Here you'll find 6 crystals that contain magnesium. For each, the density of states near the Fermi level, band gap, Fermi velocity and mean nearest-neighbour distance were calculated with r2SCAN in VASP 6.6.1.

```
crystal    structure  DOS within 0.2 eV of the Fermi level (states/eV per atom)  band gap (eV)  mean Fermi velocity (×10⁵ m/s)  mean nearest-neighbour distance (Å)
NaNdMgHg       F-43m                                                        1.8          0.000                           1.726                                 3.30
MgGeSb2         R-3m                                                        0.5          0.000                           7.565                                 2.90
Mg2CuGe        F-43m                                                        0.4          0.000                           9.437                                 2.80
Mg2CdAg      Heusler                                                        0.3          0.000                          13.532                                 2.92
MgZr3     Cu3Au type                                                        1.0          0.000                           2.299                                 3.17
MgIr2Ge      Heusler                                                        0.3          0.000                           3.183                                 2.64
```

NaNdMgHg comes out on top for mean nearest-neighbour distance with 3.30 Å, while MgIr2Ge sits at the bottom with 2.64 Å. On the whole, a larger mean nearest-neighbour distance goes along with a higher density of states near the Fermi level in this table. Mg2CdAg doesn't follow this tendency: its mean nearest-neighbour distance is larger than that of Mg2CuGe (2.92 Å against 2.80 Å), yet its density of states near the Fermi level is lower (0.3 states/eV per atom against 0.4 states/eV per atom).